Band gap, electron affinity and ionisation energy calculated for films with (11-20) faces that contain sulfur

Calculations with HSE06 in VASP give the band gap, electron affinity and ionisation energy of the 9 films with (11-20) faces that contain sulfur listed in the table below. The structures used here are not relaxed with the present method but had been relaxed earlier with PBEsol.

| crystal | crystal structure | film | band gap (eV) | electron affinity (eV) | ionisation energy (eV) |
|---|---|---|---|---|---|
| LiNbS2(11-20) | P6_3/mmc | 8.3 Å | 0.65 | 3.767 | 4.4 |
| Ge2TeS(11-20) | R3m | 4.0 Å | 1.45 | 3.762 | 5.2 |
| Zn2Hg2TeS3(11-20) | – | 8 Å, Te at the surface | 2.39 | 3.602 | 6.0 |
| ScInTeS(11-20) | – | 7 Å, Te at the surface | 1.40 | 3.573 | 5.0 |
| MgZnCd2S4(11-20) | P3m1 | 10.0 Å | 3.20 | 3.485 | 6.7 |
| MgS2(11-20) | R-3m | 5.9 Å | 2.15 | 3.303 | 5.5 |
| NaBiS2(11-20) | R-3m | 16.1 Å | 2.21 | 3.055 | 5.3 |
| ZnS(11-20) | R3m | 5.7 Å | 3.93 | 2.925 | 6.9 |
| NaS(11-20) | P6_3/mmc | 6.7 Å | 2.44 | 2.298 | 4.7 |

- Of all the crystals in the table, ZnS(11-20) has the largest band gap, 3.93 eV, and LiNbS2(11-20) the smallest, 0.65 eV.
- The band gap tends to follow the ionisation energy. Crystals whose ionisation energy is higher mostly show a larger band gap, though not in every case.
- The tendency does not hold for MgS2(11-20) and NaS(11-20). Here the crystal with the higher ionisation energy, MgS2(11-20) (5.5 eV against 4.7 eV), has the smaller band gap: 2.15 eV against 2.44 eV.
- The 3 crystals that contain zinc have a mean band gap of 3.17 eV, the others one of 1.72 eV.